Crystals that contain titanium: formation energy and density

The values of formation energy and density in this table are calculated, not measured. They come from r2SCAN runs in the unnamed plane-wave code for 19 crystals that contain titanium. Mean atomic masses are taken from the formulas.

| crystal | structure | formation energy (eV/atom) | mean atomic mass (u) | density (g/cm³) |
|---|---|---|---|---|
| BaSrTi2O6 | Fm-3m | -3.42 | 41.7 | 5.6 |
| KScTi2O6 | Fm-3m | -2.94 | 27.6 | 4.0 |
| Ti3Al2N5 | C2/m | -1.64 | 26.8 | 4.9 |
| TiNb2N3 | P-6m2 | -1.42 | 45.9 | 7.3 |
| Ti4AlSiN2 | P-6m2 | -1.31 | 34.3 | 4.5 |
| Ti2FeSe2S2 | C2/m | -1.10 | 53.4 | 5.4 |
| TiPtSi | Pnma | -1.07 | 90.3 | 10.2 |
| Hf2Ti2NbC5 | Imm2 | -1.00 | 60.6 | 8.9 |
| TiRu | CsCl type | -0.85 | 74.5 | 8.6 |
| TiNiSi | half-Heusler | -0.82 | 44.9 | 5.3 |
| Ti2AlPt | P4/mmm | -0.65 | 79.4 | 8.3 |
| Zr2TiNiSi4 | Pm | -0.63 | 50.2 | 5.4 |
| Ti3TaSi8 | Cm | -0.49 | 45.8 | 5.3 |
| TiAl2Pt | P3m1 | -0.45 | 74.2 | 7.9 |
| Ti2TaNbAl4 | I4/mmm | -0.39 | 59.7 | 6.1 |
| TiTaAl2 | P4/mmm | -0.37 | 70.7 | 7.2 |
| TiAlCu2 | P4/mmm | -0.24 | 50.5 | 6.1 |
| TiCu4Ru | F-43m | -0.04 | 67.2 | 8.9 |
| TiCr2 | P6_3/mmc | 0.10 | 50.6 | 6.3 |

TiPtSi has the highest density in the table, at 10.2 g/cm³. KScTi2O6 has the lowest, at 4.0 g/cm³. Crystals with a higher mean atomic mass mostly have a higher density as well. The tendency has exceptions. Ti2FeSe2S2 has a higher mean atomic mass than TiNb2N3, at 53.4 u against 45.9 u. Yet its density is lower, at 5.4 g/cm³ against 7.3 g/cm³. Ti2FeSe2S2 has heavier atoms, yet it is less dense than TiNb2N3. Its atoms take up more room, 16.44 Å³ per atom against 10.48 Å³. Density is mean atomic mass over volume per atom, so this accounts for the difference. Hf2Ti2NbC5 and Ti2TaNbAl4 have nearly the same mean atomic mass, at 60.6 u and 59.7 u. Their density differs clearly, at 8.9 g/cm³ and 6.1 g/cm³. Split the table into the 3 crystals that contain platinum and the rest. The mean density is 8.8 g/cm³ for the first group and 6.2 g/cm³ for the second.